Crystals of three elements: effective electron mass, band gap and mean nearest-neighbour distance

We ran LAK calculations in VASP 6.6.1 on 8 crystals of three elements, and what you see in the table are the resulting effective electron mass, band gap and mean nearest-neighbour distance. The mean atomic mass isn't something we calculated. It follows directly from the formula.

| crystal | electron mass (mₑ) | band gap (eV) | mean nearest-neighbour distance (Å) | mean atomic mass (u) |
|---|---|---|---|---|
| LiGaO2 (P4/mmm) | 0.2 | 1.9 | 1.9181 | 27.17 |
| BeTeO4 (I-4) | 0.6 | 3.5 | 1.6575 | 33.43 |
| K3SbS4 (I-43m) | 0.6 | 2.8 | 2.6637 | 45.91 |
| LuScO3 (P3m1) | 1.1 | 4.2 | 2.1681 | 53.58 |
| GaAlAs2 (P3m1) | 0.1 | 1.6 | 2.4857 | 61.64 |
| Mg2TeSe (R3m) | 0.2 | 2.6 | 2.6473 | 63.80 |
| In4SbP3 (P-43m) | 0.1 | 0.6 | 2.6490 | 84.25 |
| Cs3AuGe4 (Pmmn) | 0.7 | 1.1 | 3.0075 | 110.78 |

The mean nearest-neighbour distance spans from 1.6575 Å for BeTeO4 up to 3.0075 Å for Cs3AuGe4. There's a tendency here. Where the mean nearest-neighbour distance is larger, the mean atomic mass is usually higher as well. Against the trend, K3SbS4 has a larger mean nearest-neighbour distance than GaAlAs2, 2.6637 Å against 2.4857 Å, and a mean atomic mass that is lower, 45.91 u against 61.64 u. Compare K3SbS4 and In4SbP3. Their mean nearest-neighbour distance is nearly the same, 2.6637 Å and 2.6490 Å, but their mean atomic mass differs clearly, 45.91 u against 84.25 u.